## Films that contain cobalt: net spin moment per atom, work function and maximum atomic orbital moment

Below are net spin moment per atom, work function and maximum atomic orbital moment of 12 films that contain cobalt, all computed with PBEsol+SOC in VASP. The geometries come from an earlier relaxation with PBEsol.

```
crystal                crystal structure                     film  net moment per atom (μB)  work function (eV)  max. orbital moment of an atom (μB)
Co3Rh(311)                    Cu3Au type                    4.3 Å                      1.61                4.78                                 0.11
Co4Ni(100)                          C2/m                   10.6 Å                      1.47                4.63                                 0.11
CoNi(110)                         P4/mmm                    5.1 Å                      1.26                4.91                                 0.14
CoNi2(0001)                            –  12 Å, Ni at the surface                      1.01                5.01                                 0.07
CoNiPt(0001)                           –  12 Å, Pt at the surface                      0.87                5.32                                 0.08
TiVCo(001)                             –   10 Å, V at the surface                      0.83                3.77                                 0.02
CoPt3(111)                             –  11 Å, Co at the surface                      0.69                5.49                                 0.08
ZrTiCo(001)                            –  10 Å, Zr at the surface                      0.54                4.04                                 0.04
TiNbCo(001)                            –  10 Å, Nb at the surface                      0.41                4.51                                 0.04
Ti2Co(100)                        I4/mmm                   11.8 Å                      0.16                3.85                                 0.04
TiCoGe(10-10)                      P-62m                    5.3 Å                      0.13                3.94                                 0.06
Al13Co6Ni3Ag2Ir6(110)                  –   8 Å, Ag at the surface                      0.11                4.49                                 0.04
```

By and large, the crystals with the larger maximum atomic orbital moment are also those with the larger work function. Against this tendency, the maximum atomic orbital moment of Co4Ni(100) exceeds that of CoNi2(0001) (0.11 μB against 0.07 μB), while its work function is smaller: 4.63 eV against 5.01 eV.